The values of net spin moment per atom and formation energy below were calculated, not measured. They cover 14 crystals that contain vanadium and were obtained with PBE+U in VASP 6.6.1.

| crystal | structure | net moment per atom (μB) | formation energy (eV/atom) |
|---|---|---|---|
| K3VNiO4 | Cmcm | 0.000 | -1.646 |
| VCoCuO4 | Cmcm | 0.000 | -1.682 |
| Na6VO5 | Cmcm | 0.083 | -1.835 |
| V2Mn3CuO9 | P3c1 | 0.933 | -2.035 |
| V2Zn2FeO8 | Cmce | 0.308 | -2.067 |
| Rb3V2NiO8 | P-3m1 | 0.156 | -2.077 |
| Rb2V2Sb2O7 | P-3m1 | 0.000 | -2.090 |
| Ca2VNi3O8 | P2/c | 0.357 | -2.090 |
| VCuO2F2 | P2_1/c | 0.000 | -2.153 |
| V4Sb2O9 | Pbam | 0.533 | -2.240 |
| V4MnFeO8 | I-4m2 | 0.071 | -2.346 |
| Na2V2O5F2 | C2/c | 0.000 | -2.529 |
| KSrVO4 | P2_12_12_1 | 0.000 | -2.795 |
| SrV2P4O14 | P-1 | 0.190 | -2.858 |

A similar formation energy does not mean a similar net spin moment per atom. V2Mn3CuO9 and V2Zn2FeO8 have -2.035 eV/atom and -2.067 eV/atom, but 0.933 μB and 0.308 μB. Knowing the formation energy of a crystal here says little about its net spin moment per atom.